C-axis Drude plasma energy, basal-plane phonon-limited resistivity at 300 K and electron–phonon coupling constant across crystals that contain niobium

For 14 crystals that contain niobium, c-axis Drude plasma energy, basal-plane phonon-limited resistivity at 300 K and electron–phonon coupling constant were calculated with r2SCAN using the unnamed code. The results are tabulated below.

```
crystal	structure	c-axis Drude plasma energy (eV)	basal-plane phonon-limited resistivity at 300 K (μΩ cm)	electron–phonon coupling λ
HfNbCN	P3m1	3.898	32.80	0.292
NbAl	I4_1/amd	5.604	31.64	0.398
ZrNb2C3	P-3m1	5.084	28.96	0.728
TaNbGe	P3m1	4.295	23.84	0.449
TiNb2C3	P-3m1	6.257	23.36	0.731
Ta2Nb2CN	P3m1	5.726	22.50	0.505
TiNbCu	P4/nmm	3.704	21.91	0.690
TaNb2CN2	P3m1	1.712	16.39	0.308
NbVBC	P3m1	6.320	14.64	0.534
NbAl3Ni2	P4/mmm	4.920	12.80	0.284
Nb2AlC	R3m	2.357	11.38	0.343
NbNi2Rh	P4/mmm	2.926	9.15	0.075
NbRhIr2	P4/mmm	5.449	7.86	0.236
NbMo2	I4/mmm	6.738	4.27	0.233
```

The c-axis Drude plasma energy is highest for NbMo2, at 6.738 eV, and lowest for TaNb2CN2, at 1.712 eV. Across these crystals, the electron–phonon coupling constant gives no clear indication of the c-axis Drude plasma energy.